Using VASP 6.6.1, the band gaps of the 14 crystals that contain sulfur collected in this table were computed with HSE06. Structural relaxation had been carried out separately with r2SCAN, prior to the calculations reported here. No calculation is involved in the mean atomic mass, which follows from the composition given by the formula.

```
crystal             mean atomic mass (u)  band gap (eV)
Zn3Cd3Te5S (P3m1)                 100.29            1.3
LiGaS2 (I-42d)                     35.20            4.3
Li2ScAsS4 (C2/m)                   32.75            2.3
In4Cu4Se5S3 (Imm2)                 75.28            0.9
W3S7O2 (Cmmm)                      67.33            0.0
ZrS2 (Pca2_1)                      51.78            1.8
ZnCu2SiSeS3 (Cm)                   49.46            2.3
In2CdS4 (I-4)                      67.18            2.6
ZrS2 (P4_2/nmc)                    51.78            1.6
ZnCd2S3 (P3m1)                     64.40            2.3
CaSO4 (Cmcm)                       22.69            7.6
Zn4TeSeS2 (Cm)                     66.53            2.0
Ta2S5 (I4/mmm)                     74.60            0.0
ScCuS2 (P-4m2)                     43.16            2.4
```

There is a general tendency for the mean atomic mass to be lower where the band gap is larger. This does not hold for In2CdS4 compared with ZrS2 (Pca2_1). With a larger band gap, 2.6 eV versus 1.8 eV, In2CdS4 nonetheless has a higher mean atomic mass, 67.18 u versus 51.78 u.